# Table of lattice parameter c and minimum optical phonon frequency for crystals of space group P-4m2

This report covers 8 crystals of space group P-4m2. For each of them I calculated the lattice parameter c and minimum optical phonon frequency with LAK in VASP 6.6.1, and the table gives the values.

```
crystal,c (Å),min. optical phonon at Γ (cm⁻¹)
HfSiC2,4.81,232.9
GaBP2,5.20,207.6
YGaN2,4.93,176.6
B2SbAs,5.10,168.6
Al2SbAs,6.01,94.0
Cd2SeS,6.10,71.9
In2AsP,6.08,70.0
NbAlO4,5.25,66.9
```

As far as I can see, the minimum optical phonon frequency tends to run against the lattice parameter c: where the lattice parameter c is larger, the minimum optical phonon frequency is usually lower. The trend does not hold for Cd2SeS and NbAlO4. Although the lattice parameter c of Cd2SeS is larger (6.10 Å compared with 5.25 Å), its minimum optical phonon frequency of 71.9 cm⁻¹ is higher than the 66.9 cm⁻¹ of NbAlO4.